Calculated maximum shift of a host atom and defect formation energy for tellurium vacancies

For 11 tellurium vacancies the table gives maximum shift of a host atom and defect formation energy, each value calculated at the MACE-MPA-0+D3(BJ) level with MACE.

```
crystal	crystal structure	defect	max. shift of a host atom (Å)	defect formation energy (eV)
Sb4Te5Se	Cm	Te vacancy (site 1 of 5), cell of 29 atoms	0.19	1.2
Ga2In2TeSe3	P3m1	Te vacancy, cell of 31 atoms	0.46	1.2
BiSb3Te6	R3m	Te vacancy (site 4 of 6), cell of 29 atoms	0.14	1.4
BiSb5Te9	Cm	Te vacancy (site 4 of 9), cell of 29 atoms	0.17	1.5
TeO2	P4_32_12	Te vacancy, cell of 23 atoms	1.02	1.5
HgCdTe2	Cm	Te vacancy (site 5 of 6), cell of 35 atoms	2.41	1.5
Bi3SbTe6	R3m	Te vacancy (site 4 of 6), cell of 29 atoms	0.18	1.6
Sb2Te3	R-3m	Te vacancy (6-fold site), cell of 34 atoms	0.15	1.6
Sc2Te3	R-3m	Te vacancy (3-fold site), cell of 34 atoms	0.24	2.6
ZrHf3Te3Se5	Pm	Te vacancy (site 2 of 3), cell of 23 atoms	0.13	2.6
Zn6Te2Se3S	P3m1	Te vacancy (site 2 of 2), cell of 35 atoms	0.79	2.9
```

Of all the crystals here, the maximum shift of a host atom is largest for the Te vacancy in HgCdTe2 (2.41 Å) and smallest for the Te vacancy in ZrHf3Te3Se5 (0.13 Å). Knowing the defect formation energy of a crystal here doesn't tell you much about its maximum shift of a host atom, since the two aren't related in any obvious way. Of the crystals here, 5 contain antimony. Their mean maximum shift of a host atom is 0.17 Å, against 0.84 Å for the others.